## Computed Grüneisen parameter and effective hole mass across crystals of three elements

Below you'll find Grüneisen parameter and effective hole mass of 8 crystals of three elements, as calculated with PBEsol in VASP 6.6.1.

```
crystal,structure,Grüneisen parameter at 300 K,hole mass (mₑ)
LiBiSe2,R-3m,1.74,0.76
Ca5Se4S,Immm,1.45,0.40
RbLaO2,R-3m,1.45,1.25
TaInO4,P2/c,0.81,1.98
AlIn3N4,Cm,0.73,0.18
Ga2AsP,P3m1,0.69,0.15
GaAlSb2,I-42d,0.55,0.10
GeSnSe4,I-4,0.37,0.34
```

Crystals with a larger Grüneisen parameter mostly have a larger effective hole mass as well, though not in every case. Against the tendency, LiBiSe2 and TaInO4 stand the other way round in effective hole mass: LiBiSe2 has the larger Grüneisen parameter (1.74 vs. 0.81), but an effective hole mass of 0.76 mₑ, which is smaller than 1.98 mₑ.

Another case that goes against the trend is Ga2AsP versus GeSnSe4. Ga2AsP has the larger Grüneisen parameter (0.69 against 0.37), yet its effective hole mass of 0.15 mₑ is smaller than the 0.34 mₑ of GeSnSe4. Of all entries, LiBiSe2 shows the largest Grüneisen parameter, 1.74, and GeSnSe4 the smallest, 0.37.